**Films that contain arsenic compared by electron affinity and minimum direct gap**

In this section we look at 6 films that contain arsenic, whose electron affinity and minimum direct gap were calculated with PBEsol in PySCF and are given in the table below. The geometries entering these calculations come from a prior relaxation with r2SCAN.

| crystal | crystal structure | film | electron affinity (eV) | minimum direct gap (eV) |
|---|---|---|---|---|
| AlIn2Sb2As(010) | Imm2 | 19.8 Å | 4.3 | 0.240 |
| In2AgAsSe2(100) | I-4m2 | 4.3 Å | 4.4 | 0.284 |
| In3SbAsP(010) | Imm2 | 8.9 Å | 4.1 | 0.580 |
| In5Sb3As2(11-20) | R3m | 9.0 Å | 3.9 | 0.737 |
| AlAs(001) | Pa-3 | 13.9 Å | 4.1 | 1.104 |
| Al2BAsP2(100) | I-4m2 | 3.6 Å | 3.6 | 1.558 |

The minimum direct gap is largest for Al2BAsP2(100), where it reaches 1.558 eV, and smallest for AlIn2Sb2As(010), where it comes to 0.240 eV. On the whole, crystals with a larger electron affinity tend to have a smaller minimum direct gap, although the trend is not without exceptions. Looking closely, In2AgAsSe2(100) and AlIn2Sb2As(010) do not fit the pattern. The electron affinity is 4.4 eV for In2AgAsSe2(100) and 4.3 eV for AlIn2Sb2As(010), while the minimum direct gap is 0.284 eV for In2AgAsSe2(100) and 0.240 eV for AlIn2Sb2As(010), so the minimum direct gap of In2AgAsSe2(100) is larger. Among the crystals, 3 contain antimony. Their minimum direct gap averages 0.519 eV, and that of the others averages 0.982 eV.